Calculations with SCAN in VASP provided the lattice parameter b and lattice parameter a of 9 crystals of space group Imm2 that contain nitrogen, which are presented in the following table.

\begin{tabular}{lrr}
\hline
crystal & b (Å) & a (Å) \\
\hline
In3AsPN & 4.017 & 4.009 \\
YSc3InN5 & 4.622 & 3.264 \\
YGa3InN5 & 4.590 & 3.108 \\
YAl3InN5 & 4.481 & 3.013 \\
TaNbN2 & 5.775 & 2.946 \\
TaMoN2 & 5.697 & 2.911 \\
TiTaN2 & 5.570 & 2.910 \\
TaCrN2 & 5.447 & 2.869 \\
WMoN2 & 5.725 & 2.847 \\
\hline
\end{tabular}

The lattice parameter b ranges from 4.017 Å for In3AsPN to 5.775 Å for TaNbN2. On the whole, a larger lattice parameter a is accompanied by a smaller lattice parameter b. TaNbN2 and TaCrN2 go against this tendency. TaNbN2 has the larger lattice parameter a of the two (2.946 Å against 2.869 Å). Yet its lattice parameter b is larger: 5.775 Å against 5.447 Å. The mean lattice parameter b is 4.428 Å for the 4 entries that contain indium and 5.643 Å for all other entries.